### Point defects in crystals that contain oxygen: gap between filled and empty levels and maximum atomic spin moment

This brief covers 12 point defects in crystals that contain oxygen. For each, it gives gap between filled and empty levels and maximum atomic spin moment. The values come from HSE06+D3(BJ)-ATM calculations run in the unnamed code. The structures were relaxed beforehand with PBEsol.

```
crystal	crystal structure	defect	gap between filled and empty levels (eV)	max. spin moment of an atom (μB)
ZnO	rock salt	Zn vacancy, cell of 53 atoms	0.0	0.151
AlGaCu2O4	C2/m	Cd-doped, +2.4% biaxial strain in the (10-10) plane, cell of 32 atoms	0.0	0.188
La2O3	P-3m1	16.7% Sr	0.0	0.208
ScGaO3	R3c	25% Sn	0.1	0.167
LaSc2RuO6	R3	Sn-doped, cell of 40 atoms	0.2	0.441
LuGaO3	Cm	Ga vacancy (4-fold site), cell of 29 atoms	0.3	0.596
Sc2Zn2GaInO8	Cm	Sc vacancy (site 2 of 2), cell of 27 atoms	0.4	0.455
HfSiO4	Cmmm	12.5% P	0.8	0.353
SnO2	Pbca	Sn vacancy, cell of 47 atoms	0.8	0.753
TiSi2O6	C2	Ag-doped, cell of 36 atoms	0.8	0.288
TaVAl2O8	Cm	O vacancy (site 7 of 8), cell of 35 atoms	1.2	0.755
SrTiGeO5	P2_1/c	Sr vacancy, cell of 31 atoms	1.8	0.676
```

Sorting by gap between filled and empty levels roughly sorts by maximum atomic spin moment too. The crystals with a larger gap between filled and empty levels mostly show a larger maximum atomic spin moment. Compare HfSiO4 with 12.5% P with the Ga vacancy in LuGaO3. The gap between filled and empty levels of HfSiO4 with 12.5% P is larger, at 0.8 eV against 0.3 eV. The maximum atomic spin moment of HfSiO4 with 12.5% P is smaller, at 0.353 μB against 0.596 μB. This breaks the trend. One more case is ScGaO3 with 25% Sn against La2O3 with 16.7% Sr. For gap between filled and empty levels, ScGaO3 with 25% Sn has 0.1 eV and La2O3 with 16.7% Sr has 0.0 eV. For maximum atomic spin moment, ScGaO3 with 25% Sn has 0.167 μB and La2O3 with 16.7% Sr has 0.208 μB. ScGaO3 with 25% Sn thus combines the larger gap between filled and empty levels with the smaller maximum atomic spin moment. Split the table by whether the crystals contain gallium. The 4 that do average 0.2 eV in gap between filled and empty levels. The rest average 0.7 eV.